# Calculated band gaps for crystals of the ReO3 type

The table lists the band gaps of 10 crystals of the ReO3 type, calculated with LDA in FLEUR. These calculations start from structures relaxed with r2SCAN. Unlike the other columns, the mean atomic mass is fixed by the formula alone. LDA usually gives band gaps that are smaller than the measured ones.

```
crystal,band gap (eV),mean atomic mass (u)
Au3N,0.2,151.23
WSe3,0.0,105.19
BiCl3,1.0,78.83
OsO3,0.0,59.56
ReO3,0.0,58.55
WO3,0.5,57.96
YCl3,3.8,48.81
MoO3,0.0,35.99
Na3N,0.0,20.74
Li3N,0.9,8.71
```

No clear trend links the mean atomic mass to the band gap across these crystals.